Calculations with HSEsol in VASP 6.6.1 gave the net spin moment per atom and band gap listed here for 10 crystals that contain iron. The geometries used here came from an earlier relaxation with PBE. Unlike the other columns, the mean atomic mass was fixed by the formula alone.

```
crystal                    net moment per atom (μB)  band gap (eV)  mean atomic mass (u)
SrZrFe2O6 (R32)                               0.000            3.6                    39
Rb2LiFeF6 (P-3m1)                             0.500            4.9                    35
Cs2LiFeF6 (P-3m1)                             0.500            5.0                    44
K2LiFeF6 (P-3m1)                              0.500            4.9                    25
LiTl2FeF6 (P-3m1)                             0.500            4.3                    59
Na2LiFeF6 (P-3m1)                             0.500            4.8                    22
FeSnF4 (Cmmm)                                 0.667            2.6                    42
Cs2Fe2I3Cl3 (Cm)                              0.800            3.0                    86
InFeO3 (cubic perovskite)                     0.903            0.0                    44
FeO (rock salt)                               2.001            0.0                    36
```

Where the net spin moment per atom was larger, the band gap was usually smaller. Rb2LiFeF6 and SrZrFe2O6 went against this. Rb2LiFeF6 had the larger net spin moment per atom, 0.500 μB against 0.000 μB, but its band gap, 4.9 eV, was larger than the 3.6 eV of SrZrFe2O6. Of all entries, the net spin moment per atom was largest for FeO (2.001 μB) and smallest for SrZrFe2O6 (0.000 μB).

These results did not establish that all the crystals can be made, and some of them exist only on paper.